Films that contain niobium, with work function and density of states near the Fermi level

Listed: work function and density of states near the Fermi level of 11 films that contain niobium, computed with r2SCAN+rVV10 in VASP. Relaxation of the structures was done earlier, with PBE, a different method.

| crystal | crystal structure | film | work function (eV) | DOS within 0.2 eV of the Fermi level (states/eV per atom) |
|---|---|---|---|---|
| TaNb3(110) | Fm-3m | 9.4 Å | 4.79 | 1.288 |
| NbMoAs4(100) | C2/m | 4.2 Å | 4.36 | 1.014 |
| NbGe2(0001) | P6_222 | 9.1 Å | 4.35 | 0.822 |
| TaNb2N3(10-10) | P-62m | 4.5 Å | 4.25 | 0.661 |
| TiNbSi4(110) | F222 | 4.2 Å | 4.14 | 0.683 |
| TiNbC2(10-10) | R-3m | 5.4 Å | 4.12 | 0.605 |
| NbSiC2(11-20) | R3m | 8.0 Å | 4.07 | 0.249 |
| Nb3B2(100) | P4/mbm | 6.2 Å | 3.95 | 0.776 |
| TiTaNbC3(110) | I4mm | 8.9 Å | 3.77 | 0.244 |
| Nb3Mo4(001) | C2/m | 21.3 Å | 3.70 | 0.687 |
| Nb2CN(100) | C2/m | 13.4 Å | 3.50 | 0.354 |

A higher density of states near the Fermi level mostly goes with a larger work function here. The trend is not followed by Nb3B2(100) and TaNb2N3(10-10). The density of states near the Fermi level of Nb3B2(100) is higher (0.776 states/eV per atom, against 0.661 states/eV per atom for TaNb2N3(10-10)), while the work function of Nb3B2(100), at 3.95 eV, is smaller than the 4.25 eV of TaNb2N3(10-10). The work function ranges from 3.50 eV for Nb2CN(100) to 4.79 eV for TaNb3(110).